## Shear modulus, elastic constant C33, density of states near the Fermi level and Poisson's ratio computed for crystals of three elements

For 12 crystals of three elements, the table reports shear modulus, elastic constant C33, density of states near the Fermi level and Poisson's ratio as obtained from calculations with PBE. These calculations were carried out in the unnamed code.

| crystal | shear modulus (GPa) | C33 (GPa) | DOS within 0.2 eV of the Fermi level (states/eV per atom) | Poisson's ratio |
|---|---|---|---|---|
| Si4Ge5Pb (I-4m2) | 40.60 | 100.4 | 0.07 | 0.2301 |
| ReMoO6 (P4mm) | 92.26 | 198.6 | 0.18 | 0.2789 |
| ZnGaCu2 (P4/mmm) | 26.45 | 112.3 | 0.25 | 0.3867 |
| Li2MgSn (P4/mmm) | 20.25 | 36.9 | 0.27 | 0.2415 |
| InCu2Sb (P-6m2) | 30.67 | 138.5 | 0.32 | 0.3242 |
| YTaGa6 (I4mm) | 53.41 | 122.4 | 0.33 | 0.2363 |
| TiAlIr2 (P4/mmm) | 106.14 | 338.4 | 0.40 | 0.2989 |
| LaInAu (P-62m) | 30.53 | 99.5 | 0.50 | 0.3095 |
| BaCa4Si3 (P4/mmm) | 24.19 | 76.9 | 0.63 | 0.2306 |
| FeHgPt2 (P4/mmm) | 41.83 | 200.6 | 0.63 | 0.3790 |
| RuBiO3 (R3c) | 51.89 | 131.0 | 0.70 | 0.3361 |
| V2SiC (P4/mmm) | 88.96 | 394.3 | 0.76 | 0.2956 |

The data show a tendency for the shear modulus and the elastic constant C33 to move together. A crystal with a higher shear modulus mostly has a higher elastic constant C33. One exception concerns YTaGa6 and InCu2Sb. Of the two, YTaGa6 has the higher shear modulus, at 53.41 GPa compared with 30.67 GPa. Its elastic constant C33 of 122.4 GPa is nevertheless lower than the 138.5 GPa found for InCu2Sb. Across the table, the elastic constant C33 is highest for V2SiC and lowest for Li2MgSn. The two values are 394.3 GPa and 36.9 GPa.